**Selenium-doped crystals: calculated maximum gap near the Fermi level, change in volume per atom and substitution energy**

Below are maximum gap near the Fermi level, change in volume per atom and substitution energy for 6 selenium-doped crystals. All numbers come from r2SCAN+rVV10 calculations run in VASP 6.6.1.

| crystal | crystal structure | defect | max. gap near the Fermi level (eV) | change in volume (%) | substitution energy (eV) |
|---|---|---|---|---|---|
| SnS2 | CdI2 type | Se-doped, cell of 27 atoms | 1.71 | -0.69 | 2.6 |
| WMoTe4 | P-6m2 | Se-doped, cell of 24 atoms | 0.88 | -1.11 | -0.6 |
| GeBiSbTe4 | R3m | Se-doped, cell of 28 atoms | 0.58 | -0.98 | -0.2 |
| SnSb2Te4 | R-3m | Se-doped, cell of 28 atoms | 0.42 | -1.05 | -0.1 |
| HfPtSn2S8 | P3m1 | Se-doped, cell of 36 atoms | 1.04 | 0.68 | 0.3 |
| SrBi2O4 | C2/m | Se-doped, cell of 28 atoms | 2.73 | 10.52 | 2.3 |

The change in volume per atom mostly follows the maximum gap near the Fermi level: the larger the one, the larger the other, with some exceptions. Not every pair fits. Se-doped SnS2 has 1.71 eV for the maximum gap near the Fermi level and Se-doped HfPtSn2S8 has 1.04 eV, but the change in volume per atom of Se-doped SnS2 (-0.69 %) is smaller than that of Se-doped HfPtSn2S8 (0.68 %).

Energies below refer to neutral defects and to atoms exchanged with the pure elements.